This table holds the Young's modulus and Debye temperature of 17 crystals that contain tellurium, calculated with PET-MAD-S 1.6 in UPET.

| crystal | structure | Young's modulus (GPa) | elastic Debye temperature (K) |
|---|---|---|---|
| CaAlInTe2S2 | C2 | 31.9 | 189.21 |
| MgPbTeSe | Pmm2 | 44.4 | 181.98 |
| LaTe | wurtzite | 20.8 | 116.53 |
| Mg4Te3S | P-4m2 | 38.0 | 216.03 |
| NaSc2AgTe3Se | P4/mmm | 74.0 | 255.87 |
| Mg4Te2SeS | Pm | 39.8 | 229.47 |
| MgTe | rock salt | 77.0 | 284.57 |
| Cs4Hg2Te3S | Pm | 11.2 | 86.35 |
| Cd4TeSe3 | Pmm2 | 39.1 | 173.05 |
| Li3TlTeSe2 | P4/mmm | 45.2 | 219.12 |
| Cd10Te8SeS | Cm | 34.4 | 156.47 |
| Al2CuAgTe4 | Aem2 | 46.8 | 198.48 |
| In2BiSbTe4 | C2/m | 39.9 | 157.09 |
| Zn3Te2Se | Imm2 | 66.0 | 239.85 |
| Cd4Te3Se | P-43m | 36.5 | 160.86 |
| Cd5HgTeSe5 | Cm | 39.1 | 168.22 |
| Zn3Cd3Te4Se2 | Pm | 48.9 | 195.90 |

MgTe has the highest Debye temperature in the table, 284.57 K, and Cs4Hg2Te3S has the lowest Debye temperature, 86.35 K. Sorting by Young's modulus roughly sorts by Debye temperature too, since higher Young's moduli tend to come with higher Debye temperatures. In2BiSbTe4 and CaAlInTe2S2 go against this. In2BiSbTe4 has the higher Young's modulus of the two, 39.9 GPa compared with 31.9 GPa, but its Debye temperature, 157.09 K, is lower than the 189.21 K of CaAlInTe2S2. MgPbTeSe and Mg4Te3S also go against the trend: MgPbTeSe has the higher Young's modulus (44.4 GPa against 38.0 GPa), yet its Debye temperature is lower, 181.98 K against 216.03 K for Mg4Te3S. Mean Debye temperature: 228.01 K for the 4 crystals that contain magnesium, 178.23 K for the others.